### Band gaps, crystals of space group C2/m that contain sulfur

8 crystals of space group C2/m that contain sulfur with their band gaps, calculated with PBE in Quantum ESPRESSO. Geometries come from a relaxation with PBEsol. The mean atomic mass is not calculated but taken from the formula. PBE tends to give band gaps below the measured values.

```json
[
  {"crystal": "Pb6Te2SeS3", "mean atomic mass (u)": 139, "band gap (eV)": 0.379},
  {"crystal": "Pb4TeSe2S", "mean atomic mass (u)": 143, "band gap (eV)": 0.392},
  {"crystal": "Mo2S3O3", "mean atomic mass (u)": 42, "band gap (eV)": 0.000},
  {"crystal": "Fe2SO", "mean atomic mass (u)": 40, "band gap (eV)": 0.000},
  {"crystal": "HfTiSn2S8", "mean atomic mass (u)": 60, "band gap (eV)": 0.153},
  {"crystal": "Mn3Co3S2O4", "mean atomic mass (u)": 39, "band gap (eV)": 0.000},
  {"crystal": "Nb2S5", "mean atomic mass (u)": 49, "band gap (eV)": 0.000},
  {"crystal": "Pb2SeS", "mean atomic mass (u)": 131, "band gap (eV)": 0.293}
]
```

Crystals with a higher mean atomic mass mostly have a larger band gap. Averaged over the 3 crystals that contain lead, band gap is 0.355 eV. The remaining crystals average 0.031 eV.